### Crystals that contain boron, elastic constant C12, longitudinal speed of sound and electronic permittivity

The 10 crystals that contain boron in the table are listed with their elastic constant C12, longitudinal speed of sound and electronic permittivity. These were obtained from calculations with PBE in Quantum ESPRESSO.

```
crystal    structure  C12 (GPa)  longitudinal speed of sound (km/s)  electronic relative permittivity
BN       zinc blende        167                                15.9                               4.6
B4PN3          P-43m        132                                13.8                               6.0
B3PN2          I-4m2         50                                13.5                               7.4
B2PN             R3m        100                                12.1                               7.7
BP          wurtzite         56                                11.3                               9.1
BP       zinc blende         73                                11.3                               9.2
InB3N4         P-43m        171                                 9.3                               5.6
BAs      zinc blende         64                                 7.7                               9.9
B3SbAsP         P3m1         49                                 7.5                              10.3
BSb      zinc blende         55                                 5.9                              11.4
```

Crystals with a higher electronic permittivity mostly have a lower longitudinal speed of sound. Compare B2PN with InB3N4: the electronic permittivity is 7.7 and 5.6, so B2PN has the higher electronic permittivity. The longitudinal speed of sound of B2PN (12.1 km/s) is nevertheless higher than that of InB3N4 (9.3 km/s). Series with one element going down a group: BN 4.6, BP (zinc blende) 9.2, BAs 9.9, BSb 11.4. The electronic permittivity rises throughout.